Calculated electron affinity, band gap and ionisation energy of sheets that contain tin

Listed here are 10 sheets that contain tin with their electron affinity, band gap and ionisation energy, all calculated at the r2SCAN level using VASP 6.6.1. The geometries used here come from an earlier relaxation with r2SCAN+D3(BJ).

| crystal | form | electron affinity (eV) | band gap (eV) | ionisation energy (eV) |
|---|---|---|---|---|
| SnO | 2 layers | 3.456 | 1.2 | 4.686 |
| GeSn2Se6 | single layer | 5.465 | 0.7 | 6.141 |
| SnH4N2F2 | 2 layers | 2.153 | 4.1 | 6.242 |
| Sn3Se4S2 | 2 layers | 5.236 | 1.2 | 6.388 |
| SnSeS | 2 layers | 5.236 | 1.2 | 6.405 |
| SnPbI6 | single layer | 5.331 | 1.1 | 6.452 |
| TiSn2S6 | 2 layers | 5.887 | 0.8 | 6.734 |
| ZrSnS4 | 2 layers | 6.347 | 0.6 | 6.911 |
| HfSn2S6 | 2 layers | 5.573 | 1.4 | 6.930 |
| SnO2 | 2 layers | 5.688 | 3.0 | 8.689 |

In most cases a crystal with a larger electron affinity also has a higher ionisation energy. One exception is GeSn2Se6, whose electron affinity of 5.465 eV is larger than the 5.236 eV of SnSeS, whilst its ionisation energy, 6.141 eV, is lower than 6.405 eV. The ionisation energy ranges from 4.686 eV for SnO to 8.689 eV for SnO2.